# Table of distance to the site's neighbours and substitution energy for aluminium-doped crystals

This table holds distance to the site's neighbours and substitution energy for 11 aluminium-doped crystals. The values come from PBEsol calculations in VASP 6.6.1.

```
crystal   crystal structure                                                                defect  mean distance to neighbours (Å)  substitution energy (eV)
ZnS                     R3m                                            Al-doped, cell of 30 atoms                           2.2876                     1.139
ZnSnSb2               I-42d                                            Al-doped, cell of 32 atoms                           2.6775                    -0.080
Sc3InN4                Pmmm                                            Al-doped, cell of 32 atoms                           2.1560                    -2.592
ZnCdTe2                P3m1                                            Al-doped, cell of 36 atoms                           2.6452                     0.882
Zn2CdSe3               P3m1                                            Al-doped, cell of 24 atoms                           2.4657                     0.690
Zn8Ag5                I-43m                                            Al-doped, cell of 26 atoms                           2.8134                    -0.161
ZnHgS2                 P3m1                                            Al-doped, cell of 36 atoms                           2.2677                    -1.687
SiC             zinc blende                                            Al-doped, cell of 32 atoms                           1.9837                     1.800
ZnCdO2                 P3m1  Al-doped, −2.4% biaxial strain in the (0001) plane, cell of 36 atoms                           1.8074                    -3.752
SiPbC2                 P3m1                                            Al-doped, cell of 36 atoms                           2.0915                     0.174
Cr2CdS4              spinel                                            Al-doped, cell of 28 atoms                           2.3036                    -0.625
```

The largest distance to the site's neighbours belongs to Al-doped Zn8Ag5, the smallest to Al-doped ZnCdO2. Across these entries, substitution energy and distance to the site's neighbours vary without a clear connection. The distance to the site's neighbours averages 2.4235 Å over the 7 crystals that contain zinc and 2.1337 Å over all others.

The defects are neutral, and their energies are for atoms exchanged with the pure elements.